# Minimum direct gaps of crystals that contain nitrogen

For 11 crystals that contain nitrogen I calculated minimum direct gaps with LDA. The runs were done in Quantum ESPRESSO 7.5, and the results are in the table. Before these calculations, all crystal structures were relaxed with PBE. The average atomic mass column is taken from the chemical formula, not computed.

```
crystal            minimum direct gap (eV)  mean atomic mass (u)
MgGeSn2N4 (C2)                         0.9                  48.8
Sc2AlIn2N5 (Imm2)                      1.4                  41.7
Si2CN4 (Aea2)                          4.3                  17.7
Y2ScInN4 (C2/m)                        1.4                  49.2
Y2ScInN4 (R3m)                         1.4                  49.2
NbNO (I4_1md)                          1.4                  41.0
Y2Sc2InN5 (R3m)                        1.1                  45.3
YInN2 (P4/nmm)                         0.7                  57.9
Si3Ge3N8 (P-6)                         2.8                  29.6
AlIn2N3 (Cmc2_1)                       0.5                  49.8
AlN (zinc blende)                      4.0                  20.5
```

In most cases, the crystal with the higher mean atomic mass has the smaller minimum direct gap. Y2ScInN4 (C2/m) goes against this: its mean atomic mass is higher than that of Y2Sc2InN5 (49.2 u against 45.3 u), yet its minimum direct gap is larger (1.4 eV against 1.1 eV). Minimum direct gap ranges from 0.5 eV for AlIn2N3 to 4.3 eV for Si2CN4.